### Table of surface energy, minimum direct gap and ionisation energy for films with (110) faces

All values in the table come from PBE calculations in CP2K, and they cover the surface energy, minimum direct gap and ionisation energy of 15 films with (110) faces.

| crystal | crystal structure | film | surface energy (J/m²) | minimum direct gap (eV) | ionisation energy (eV) |
|---|---|---|---|---|---|
| HfSiO4(110) | F-43m | 5.9 Å | 0.538 | 4.566 | 7.7 |
| TiO2(110) | C2/m | 3.6 Å | 0.483 | 3.182 | 7.5 |
| Na2BrF(110) | P4/mmm | 5.6 Å | 0.004 | 4.686 | 6.9 |
| AgGaS2(110) | I-42d | 4.1 Å | 0.295 | 2.660 | 6.2 |
| LaNO4(110) | I4_1/amd | 10.0 Å | 0.479 | 3.028 | 5.9 |
| AlP(110) | zinc blende | 15.6 Å | 0.931 | 1.686 | 5.7 |
| KCl(110) | CsCl type | 16.3 Å | 0.192 | 4.236 | 5.5 |
| AlAs(110) | zinc blende | 8.1 Å | 0.710 | 1.722 | 5.4 |
| InCuSe2(110) | I-42d | 4.2 Å | 0.276 | 1.232 | 5.3 |
| AgInTe2(110) | I-42d | 6.8 Å | 0.225 | 1.280 | 5.3 |
| CsTlBrCl(110) | P4mm | 3.4 Å | 0.098 | 3.198 | 5.2 |
| ZnTe(110) | zinc blende | 10.9 Å | 0.245 | 1.731 | 5.1 |
| CuCl(110) | zinc blende | 3.8 Å | 0.035 | 1.406 | 4.8 |
| ScAlN2(110) | P4/mmm | 4.3 Å | 1.079 | 1.096 | 3.6 |
| LaH3(110) | Fm-3m | 11.8 Å | 0.600 | 0.872 | 3.0 |

Looking at ionisation energy, HfSiO4(110) comes out highest at 7.7 eV and LaH3(110) lowest at 3.0 eV. On the whole, the ionisation energy rises with the minimum direct gap in this table.

CsTlBrCl(110) doesn't follow this. Its minimum direct gap is larger than that of AlP(110) (3.198 eV against 1.686 eV), yet its ionisation energy, 5.2 eV, is lower than the 5.7 eV of AlP(110). With 3.182 eV for TiO2(110) and 3.198 eV for CsTlBrCl(110), the minimum direct gap is close, but the ionisation energy comes out at 7.5 eV and 5.2 eV respectively.